## Comparing lattice parameter a and band gap among crystals with the antifluorite structure

For 8 crystals with the antifluorite structure, the lattice parameter a and band gap were computed with PBE+D3(BJ). The program used was VASP. The table summarises the results.

```
crystal  a (Å)  band gap (eV)
Rb2S     7.711            2.1
Ca2As    6.907            0.0
Mg2Sn    6.723            0.0
Na2Se    6.698            2.2
Na2S     6.432            2.7
Mg2Si    6.269            0.2
Ga2Au    6.116            0.0
Al2Au    5.990            0.0
```

If we compare band gap and lattice parameter a, no consistent pattern emerges in this set. The lattice parameter a ranges from 5.990 Å for Al2Au to 7.711 Å for Rb2S.